### Point defects in crystals that contain aluminium compared by change in volume per atom and distance to the site's neighbours

For 18 point defects in crystals that contain aluminium we calculated the change in volume per atom and distance to the site's neighbours with SevenNet-l3i5, running SevenNet, and the results are summarised below.

\begin{tabular}{lrrrr}
\hline
crystal & crystal structure & defect & change in volume (\%) & mean distance to neighbours (Å) \\
\hline
AlGa3P2N2 & Cmm2 & 16.7\% Zn & -0.77 & 2.22 \\
AlRu & CsCl type & Ni-doped, cell of 32 atoms & -0.37 & 2.62 \\
Al2CuO4 & spinel & Si-doped, cell of 28 atoms & -0.35 & 1.82 \\
AlInAs2 & P-4m2 & Cd-doped, cell of 32 atoms & -0.27 & 2.66 \\
MgAlGaO4 & Imma & Zn-doped, cell of 28 atoms & 0.01 & 1.99 \\
VAl3 & I4/mmm & Ge-doped, cell of 36 atoms & 0.03 & 2.76 \\
AlCo4CuSe8 & F-43m & 6.25\% As & 0.05 & 2.39 \\
ScAlInN3 & P3m1 & Hg-doped, cell of 36 atoms & 0.39 & 2.25 \\
Zr2AlC & P6\_3/mmc & B-doped, cell of 32 atoms & 0.51 & 2.36 \\
Y2ScAlN4 & R3m & O-doped, cell of 32 atoms & 0.55 & 2.38 \\
GaAlN2 & Pmn2\_1 & Zn-doped, cell of 32 atoms & 0.77 & 2.04 \\
Ti4NbAl2C3 & R3m & S-doped, cell of 40 atoms & 1.95 & 2.36 \\
Al2GaB2N5 & R3m & 12.5\% Si & 2.05 & 1.73 \\
GaAlP2 & P3m1 & Sn-doped, cell of 36 atoms & 2.13 & 2.63 \\
AlGa4Sb5 & Imm2 & 25\% Ge & 2.35 & 2.73 \\
V3Al3N8 & R3 & Sn-doped, cell of 28 atoms & 2.95 & 2.09 \\
Al5Rh2Ru3 & C2/m & 10\% Sn & 3.01 & 2.66 \\
AlInCu2O4 & C2/m & 12.5\% Cl & 5.86 & 2.52 \\
\hline
\end{tabular}

Ge-doped VAl3 has the largest distance to the site's neighbours in the table (2.76 Å), and Al2GaB2N5 with 12.5% Si the smallest distance to the site's neighbours (1.73 Å). Knowing the change in volume per atom of a crystal here says little about its distance to the site's neighbours. The mean distance to the site's neighbours is 2.12 Å for the 6 crystals that contain nitrogen and 2.46 Å for the others.